**Table of minimum direct gap, effective electron mass and density for crystals of space group Cmc2_1**

Below are the minimum direct gap, effective electron mass and density for 7 crystals of space group Cmc2_1. All values come from rev-vdW-DF2 calculations that I ran in Quantum ESPRESSO 7.5.

```
crystal  minimum direct gap (eV)  electron mass (mₑ)  density (g/cm³)
HgBr2                       2.15                0.38             6.11
HgCl2                       2.80                0.55             5.22
BrF3                        2.20                1.46             3.49
IF3                         1.87                2.88             4.28
HgI2                        1.92                0.78             6.28
ScHO2                       4.43                1.71             3.07
GeSnO2                      2.14                0.45             5.63
```

Crystals with a larger effective electron mass tend to have a lower density, though not in every case. I find that HgI2 and GeSnO2 break the tendency. HgI2 has the larger effective electron mass (0.78 mₑ to 0.45 mₑ), while its density, 6.28 g/cm³, is higher than that of GeSnO2, 5.63 g/cm³.